We report ionisation energy, band gap, mean nearest-neighbour distance and electron affinity of 7 films that contain oxygen, all computed with PBEsol using SIESTA.

\begin{tabular}{lrrrrrr}
\hline
crystal & crystal structure & film & ionisation energy (eV) & band gap (eV) & mean nearest-neighbour distance (Å) & electron affinity (eV) \\
\hline
HfO2(100) & – & 9 Å, Hf at the surface & 4.99 & 3.3 & 2.05 & 1.679 \\
ZrO2(010) & Pnma & 4.0 Å & 7.15 & 4.7 & 1.96 & 2.413 \\
CsSO2F(010) & Pnma & 9.5 Å & 6.31 & 3.7 & 1.86 & 2.583 \\
SiSnSO3(010) & – & 9 Å, S at the surface & 5.40 & 1.0 & 1.85 & 4.423 \\
CdPdO2(110) & Pmna & 5.3 Å & 5.09 & 0.6 & 2.02 & 4.449 \\
GeO2(0001) & P3\_121 & 9.5 Å & 8.11 & 3.2 & 1.76 & 4.910 \\
SnSiO4(010) & – & 9 Å, O at the surface & 7.75 & 1.8 & 1.80 & 5.974 \\
\hline
\end{tabular}

The ionisation energy ranges from 4.99 eV for HfO2(100) to 8.11 eV for GeO2(0001). Crystals with a higher ionisation energy mostly have a smaller mean nearest-neighbour distance. Compared with SiSnSO3(010), ZrO2(010) has a higher ionisation energy, 7.15 eV against 5.40 eV, but a larger mean nearest-neighbour distance, 1.96 Å against 1.85 Å.